Table of defect formation energy and density of states near the Fermi level for hafnium vacancies

For 7 hafnium vacancies, the table gives the defect formation energy and density of states near the Fermi level as calculated with LDA using GPAW.

| crystal | crystal structure | defect | defect formation energy (eV) | DOS within 0.4 eV of the Fermi level (states/eV per atom) |
|---|---|---|---|---|
| ZrHfC2 | Pmmn | Hf vacancy, cell of 31 atoms | 9.74 | 0.255 |
| Hf3Cu4Ge2 | P-62m | Hf vacancy, cell of 26 atoms | 3.02 | 0.412 |
| HfTiC2 | R-3m | Hf vacancy, cell of 27 atoms | 9.40 | 0.281 |
| Hf3TiC4 | R-3m | Hf vacancy (site 2 of 2), cell of 31 atoms | 10.13 | 0.292 |
| ZrHfMoN3 | P3m1 | Hf vacancy (site 1 of 2), cell of 47 atoms | 2.49 | 0.372 |
| HfMoCN | P3m1 | Hf vacancy, cell of 35 atoms | 3.30 | 0.310 |
| HfC | rock salt | Hf vacancy, cell of 31 atoms | 9.71 | 0.247 |

At 0.412 states/eV per atom, the density of states near the Fermi level of the Hf vacancy in Hf3Cu4Ge2 is the highest in the table. That of the Hf vacancy in HfC, at 0.247 states/eV per atom, is the lowest. A higher defect formation energy mostly goes with a lower density of states near the Fermi level. Compared with the Hf vacancy in HfC, the Hf vacancy in Hf3TiC4 has the higher defect formation energy (10.13 eV against 9.71 eV) and still the higher density of states near the Fermi level (0.292 states/eV per atom against 0.247 states/eV per atom). All defects are treated as neutral. Their energies refer to atoms exchanged with the pure elements.